Calculated mean nearest-neighbour distance and ionisation energy for films that contain nitrogen

Using AM05 in SIESTA, we computed the mean nearest-neighbour distance and ionisation energy of 6 films that contain nitrogen. The table summarizes these results.

| crystal | crystal structure | film | mean nearest-neighbour distance (Å) | ionisation energy (eV) |
|---|---|---|---|---|
| ZrNF(110) | half-Heusler | 3.6 Å | 2.05 | 5.5 |
| AlN(11-20) | wurtzite | 4.7 Å | 1.84 | 5.4 |
| InN(110) | zinc blende | 16.1 Å | 2.15 | 5.1 |
| TiHgN2(11-20) | P3m1 | 5.1 Å | 1.91 | 4.2 |
| SrZnNF(100) | P4/nmm | 5.5 Å | 2.17 | 3.2 |
| YSc2N3(110) | I4/mmm | 6.9 Å | 2.21 | 2.9 |

- Among these crystals, the ionisation energy is highest for ZrNF(110) (5.5 eV). It is lowest for YSc2N3(110) (2.9 eV).
- We observe an inverse trend between the mean nearest-neighbour distance and the ionisation energy. Exceptions may occur.
- ZrNF(110) and AlN(11-20) run against this trend. ZrNF(110) has the larger mean nearest-neighbour distance (2.05 Å against 1.84 Å). Yet its ionisation energy is higher (5.5 eV against 5.4 eV).